This table lists the Young's modulus and transverse speed of sound of 14 crystals that contain gold, as calculated with SevenNet-l3i5 in SevenNet 0.13.0.

| crystal | structure | Young's modulus (GPa) | transverse speed of sound (km/s) |
|---|---|---|---|
| LiMg2Au | P-3m1 | 24.71 | 1.25 |
| Sr4InAuN2 | Amm2 | 49.46 | 1.84 |
| AlGa3Au2 | Pn-3m | 18.42 | 0.84 |
| Cu7Au | P-6m2 | 89.76 | 1.75 |
| LiMg2Au | R-3m | 29.75 | 1.38 |
| Al7GaAu4 | P-43m | 50.85 | 1.53 |
| Al2AgAuO4 | C2/m | 165.24 | 2.86 |
| Ni3AuSn2 | P6/mmm | 99.58 | 1.93 |
| LuAu | CsCl type | 59.23 | 1.23 |
| In3CuAu2 | P-3m1 | 32.64 | 1.07 |
| Au3Pd5 | I4/mmm | 119.30 | 1.75 |
| Ag2Au6Sn | Imm2 | 16.54 | 0.61 |
| Au2Se3 | Fdd2 | 24.39 | 1.04 |
| AuPt | WC type | 122.65 | 1.51 |

In most cases, the crystals whose transverse speed of sound is higher also have a higher Young's modulus. One exception is Sr4InAuN2: its transverse speed of sound is higher than that of AuPt (1.84 km/s against 1.51 km/s), yet its Young's modulus is lower (49.46 GPa against 122.65 GPa). Transverse speed of sound ranges from 0.61 km/s for Ag2Au6Sn to 2.86 km/s for Al2AgAuO4.